The table below lists the formation energy and volume per atom of 9 crystals of space group P-43m that contain gold, calculated with PBEsol in VASP. It should be kept in mind that the mean atomic mass follows from the formula and is therefore not an outcome of the calculations.

```
crystal      formation energy (eV/atom)  volume per atom (Å³)  mean atomic mass (u)
Mg4Ag3AuSb4                     -0.3034                 22.52                 92.07
Mg4AgAu3Sb4                     -0.4010                 22.43                106.92
Au4BrN                           0.5673                 22.05                146.97
LiAuSb                          -0.2151                 21.69                108.56
YScGaAu                         -0.7201                 20.48                100.14
Al3Ga5Au4                       -0.3256                 18.30                101.45
Al5Ga3Au4                       -0.3817                 18.13                 94.33
Cu7Ag4AuSn4                      0.0314                 15.77                 96.76
MnInNiAu                        -0.0139                 15.44                106.36
```

Of the crystals in the table, Mg4Ag3AuSb4 has the largest volume per atom (22.52 Å³) and MnInNiAu the smallest (15.44 Å³). Within this table, the volume per atom and the formation energy show no clear relation to each other. The mean volume per atom is 22.21 Å³ for the 3 crystals that contain antimony and 18.36 Å³ for those that do not.